This table holds calculated shear modulus, longitudinal speed of sound and lattice parameter a for 6 crystals of space group I-4m2. The calculations used CHGNet 0.3.0 and were run in the chgnet package.

| crystal | shear modulus (GPa) | longitudinal speed of sound (km/s) | a (Å) |
|---|---|---|---|
| TaVO4 | 37.7 | 5.4 | 3.925 |
| Mg2Cd3Te5 | 3.6 | 2.9 | 4.622 |
| Mg2Cd3Se5 | 7.2 | 3.6 | 4.321 |
| Mg2Cd3S5 | 11.8 | 4.2 | 4.143 |
| HfGeO4 | 30.5 | 5.7 | 3.858 |
| ZnCdNi4O8 | 26.9 | 5.0 | 5.823 |

- The highest shear modulus is found for TaVO4, with 37.7 GPa. The lowest is found for Mg2Cd3Te5, with 3.6 GPa.
- The shear modulus and the longitudinal speed of sound tend to increase together in this table.
- TaVO4 and HfGeO4 go against this tendency. TaVO4 has the higher shear modulus of the two (37.7 GPa against 30.5 GPa). Yet its longitudinal speed of sound is lower: 5.4 km/s against 5.7 km/s.